Crystals that contain aluminium: calculated band gap and mean nearest-neighbour distance

All values of band gap and mean nearest-neighbour distance in the table refer to 9 crystals that contain aluminium and were computed with VASP 6.6.1 at the LAK level.

```
crystal    structure  band gap (eV)  mean nearest-neighbour distance (Å)
AlGaSbAs        P3m1            0.0                               2.5535
AlSn3N         Pm-3m            0.0                               2.5875
Sr2NbAlO6     P4/mmm            0.8                               2.1000
Sc2AlInN4       Cmmm            1.6                               2.1873
AlCuO2          R-3m            2.2                               1.8995
YAl2N3          P3m1            2.9                               1.9510
AlBN2            R3m            4.2                               1.6494
Al2GaB3N6       P3m1            4.5                               1.6668
Al5InN6         C2/m            4.6                               2.0018
```

The mean nearest-neighbour distance tends to decrease as the band gap increases, so that crystals whose band gap is larger mostly show a smaller mean nearest-neighbour distance. For Al5InN6 and AlCuO2 the tendency does not hold. With 4.6 eV, the band gap of Al5InN6 is larger than the 2.2 eV of AlCuO2, yet its mean nearest-neighbour distance, 2.0018 Å, is larger than 1.8995 Å.